# Volume per atom and effective electron mass of crystals that contain selenium

This table reports calculated volume per atom and effective electron mass for 9 crystals that contain selenium. The calculations used r2SCAN+rVV10 in VASP. The mean atomic mass requires no calculation, since it is fixed by the chemical formula.

| crystal | volume per atom (Å³) | mean atomic mass (u) | electron mass (mₑ) |
|---|---|---|---|
| BeCdSeS (P3m1) | 20.81 | 58.1 | 0.19 |
| MgZn2CdSeS3 (Cm) | 22.24 | 55.3 | 0.19 |
| Mg2ZnCdSeS3 (Cm) | 23.06 | 50.2 | 0.22 |
| ZnPb3Se2S2 (Cm) | 30.68 | 113.6 | 0.34 |
| SbAsTe2Se (R3m) | 28.75 | 106.2 | 0.35 |
| PtSnSe2S2 (Pm) | 22.33 | 89.3 | 0.45 |
| W4Te3Se4S (Pm) | 22.43 | 122.2 | 0.48 |
| WSe2 (P6_3/mmc) | 20.67 | 113.9 | 0.50 |
| WMoTe2Se2 (P3m1) | 23.03 | 115.5 | 0.52 |

The mean effective electron mass is 0.20 mₑ among the 3 crystals that contain cadmium and 0.44 mₑ among the remainder. The data show a tendency for the mean atomic mass to be higher in crystals whose effective electron mass is larger. Comparing PtSnSe2S2 with ZnPb3Se2S2 gives a counterexample. The effective electron mass of PtSnSe2S2 (0.45 mₑ) exceeds that of ZnPb3Se2S2 (0.34 mₑ), while the mean atomic mass of PtSnSe2S2 (89.3 u) is lower than that of ZnPb3Se2S2 (113.6 u).